The table below lists the bulk modulus, shear modulus and elastic constant C13 of 14 crystals of space group R3 that contain oxygen, as calculated with MACE-MPA-0 in MACE. The column of mean atomic mass is given for reference and follows from the formula alone.

```
crystal     bulk modulus (GPa)  shear modulus (GPa)  C13 (GPa)  mean atomic mass (u)
LiHgAs3O6                   23                 8.36          7                    48
Al2In2S3O3                  87                19.16         36                    43
Hf2ZnCdO6                  142                35.10         80                    63
ScInBi2O6                   84                37.13         40                    67
LaRu2BiO6                  135                38.45        110                    65
NiPbBi2O6                   96                38.77         57                    78
La3ScO6                     95                43.63         49                    56
HfNiBi2O6                  110                48.98         58                    75
TiMn3O6                    162                53.32        105                    31
ScGa2BiO6                  133                56.97         72                    49
LaY2ScO6                   129                60.12         76                    46
YAlO3                      151                72.11         73                    33
YAlGaInO6                  142                75.75         74                    40
Li2TaAsO6                  147               110.06         96                    37
```

The bulk moduli roughly follow the elastic constants C13, with the higher bulk moduli found mostly among the crystals of higher elastic constant C13. This does not hold for LaRu2BiO6 compared with YAlO3. With a higher elastic constant C13, 110 GPa versus 73 GPa, LaRu2BiO6 nonetheless has a lower bulk modulus, 135 GPa versus 151 GPa. The bulk moduli range from 23 GPa for LiHgAs3O6 to 162 GPa for TiMn3O6.